Computed surface energy and density of states near the Fermi level for a set of films with (110) faces that contain gold

Each row of the table corresponds to one of 8 films with (110) faces that contain gold and gives its surface energy and density of states near the Fermi level. The values were calculated with PBE using GPAW 26.7.0.

| crystal | crystal structure | film | surface energy (J/m²) | DOS within 0.2 eV of the Fermi level (states/eV per atom) |
|---|---|---|---|---|
| MnCo2Au(110) | Pmm2 | 6.4 Å | 1.90 | 0.99 |
| NiAu2Pd(110) | P4/mmm | 4.1 Å | 1.23 | 1.30 |
| MgAu(110) | CsCl type | 14.0 Å | 0.81 | 0.30 |
| LuInAu2(110) | Heusler | 4.9 Å | 0.80 | 0.55 |
| LaMgAlAu(110) | F-43m | 12.7 Å | 0.79 | 0.58 |
| CdAuSb(110) | half-Heusler | 9.4 Å | 0.44 | 0.32 |
| KNaAu2(110) | P4/mmm | 10.7 Å | 0.22 | 0.23 |
| CsNaAu2(110) | P4/mmm | 11.1 Å | 0.14 | 0.09 |

In general, the density of states near the Fermi level follows the surface energy: where the surface energy is higher, the density of states near the Fermi level is usually higher too. One departure from this trend is MgAu(110): its surface energy of 0.81 J/m² is higher than that of LaMgAlAu(110) (0.79 J/m²), yet its density of states near the Fermi level, 0.30 states/eV per atom, is lower than the 0.58 states/eV per atom of LaMgAlAu(110). The surface energy is highest for MnCo2Au(110), with 1.90 J/m², and lowest for CsNaAu2(110), with 0.14 J/m².